## Calculated values of band gap, mean nearest-neighbour distance and density for crystals that contain oxygen

We calculate the band gap, mean nearest-neighbour distance and density of 15 crystals that contain oxygen with LDA in SIESTA 5.4.2, and the table below gives the results. We add the mean atomic mass from the formula. It is not a result of the calculations.

| crystal | structure | band gap (eV) | mean atomic mass (u) | mean nearest-neighbour distance (Å) | density (g/cm³) |
|---|---|---|---|---|---|
| Sr2HfSnO6 | I4/m | 4.214 | 56.8 | 2.14 | 7.2 |
| BaNaTa2O6 | P4/mmm | 0.000 | 61.8 | 2.15 | 8.2 |
| MgGeO2 | Amm2 | 0.993 | 32.2 | 1.99 | 4.7 |
| MoO3 | P2_1/m | 1.265 | 36.0 | 1.77 | 5.0 |
| Hf2TiVO8 | C222 | 0.000 | 48.6 | 1.94 | 6.7 |
| NiHgPd2O4 | C2/m | 0.000 | 67.0 | 1.94 | 9.0 |
| LiWO3 | R-3c | 0.000 | 47.8 | 1.95 | 7.8 |
| ZrWO5 | I4mm | 1.210 | 50.7 | 1.86 | 4.4 |
| SnSiO4 | Pmn2_1 | 1.879 | 35.1 | 1.85 | 5.9 |
| PbSb2O6 | P-31m | 1.664 | 60.7 | 2.08 | 6.9 |
| CO | rock salt | 0.000 | 14.0 | 1.95 | 3.2 |
| Li8WO6 | R-3 | 0.000 | 22.4 | 1.89 | 4.5 |
| CdTiO3 | Pna2_1 | 2.259 | 41.7 | 1.98 | 6.5 |
| Ge3SnO8 | Immm | 0.897 | 38.7 | 1.91 | 6.4 |
| ZrHfO4 | P-4m2 | 4.101 | 55.6 | 2.07 | 8.6 |

Of all entries, NiHgPd2O4 shows the highest density (9.0 g/cm³) and CO the lowest density (3.2 g/cm³). Sorting the rows by mean atomic mass shows that the density mostly grows along with it, so a higher mean atomic mass tends to mean a higher density.

The tendency does not hold for ZrWO5 and SnSiO4. Although ZrWO5 has the higher mean atomic mass of the two, 50.7 u against 35.1 u, its density of 4.4 g/cm³ is lower than the 5.9 g/cm³ of SnSiO4. Although the atoms of ZrWO5 are heavier, it is the less dense of the two because they take up more room, with a volume per atom of 19.2 Å³ against 9.8 Å³ for SnSiO4. Whether all of these crystals can be made lies outside what such calculations show, and some are known only on paper.